Calculated values of the band gaps are given below for 9 crystals of space group Cm. They were obtained with PBE, using SIESTA. All calculations were performed on structures that had been relaxed with r2SCAN beforehand. The mean atomic mass given in the table is not a result of the calculations but follows directly from the formula.

| crystal | band gap (eV) | mean atomic mass (u) |
|---|---|---|
| Ta3SbN4O4 | 2.16 | 65.39 |
| B4PN3 | 0.88 | 14.53 |
| Ge2Sb2Te4Se | 0.24 | 108.68 |
| Si3Ge4Sn | 0.17 | 61.69 |
| HgCdTe2 | 0.17 | 142.05 |
| AlGaIn4As6 | 0.16 | 83.79 |
| In5AsP2N2 | 0.00 | 73.90 |
| HfTi7Si8 | 0.00 | 46.14 |
| Si3GeSnC3 | 0.00 | 38.95 |

For these crystals, knowledge of the mean atomic mass gives no clear indication of the band gap.

Compared with measurement, band gaps from PBE are usually too small.